Using the unnamed code at the HSE06 level, we calculated the mean nearest-neighbour distance, minimum direct gap and electron affinity of 11 films that contain oxygen. The table summarizes the results.

| crystal | crystal structure | film | mean nearest-neighbour distance (Å) | minimum direct gap (eV) | electron affinity (eV) |
|---|---|---|---|---|---|
| CdSnO3(11-20) | R3c | 8.3 Å | 2.0445 | 2.22 | 5.2 |
| TiO2(101) | I4_1/amd | 14.0 Å | 1.8644 | 4.46 | 4.5 |
| LaBiO4(001) | C2/c | 6.2 Å | 2.1154 | 2.52 | 4.1 |
| SnPb3O6(11-20) | R-3 | 11.9 Å | 2.0925 | 1.93 | 3.8 |
| ZnSiO3(11-20) | R-3 | 9.5 Å | 1.7650 | 4.76 | 3.5 |
| SrW2O6(010) | C2/m | 4.4 Å | 1.8773 | 4.04 | 3.3 |
| AlCuO2(10-10) | P6_3/mmc | 4.9 Å | 1.8326 | 4.05 | 2.6 |
| SrTa2O6(11-20) | P-31m | 7.9 Å | 1.9708 | 5.91 | 2.6 |
| SiO2(101) | P4_12_12 | 8.2 Å | 1.6203 | 7.12 | 2.6 |
| TeO2(100) | P2_12_12_1 | 4.3 Å | 1.8767 | 4.84 | 2.0 |
| SrCa4O5(010) | C2/m | 5.1 Å | 2.2908 | 2.50 | 1.4 |

In most cases, the mean nearest-neighbour distance is smaller where the minimum direct gap is larger. The trend does not hold for SrTa2O6(11-20) and AlCuO2(10-10). Although the minimum direct gap of SrTa2O6(11-20) is larger (5.91 eV versus 4.05 eV), its mean nearest-neighbour distance, 1.9708 Å, is larger than that of AlCuO2(10-10), 1.8326 Å. SiO2(101) has the largest minimum direct gap in the table at 7.12 eV, while SnPb3O6(11-20) has the smallest at 1.93 eV.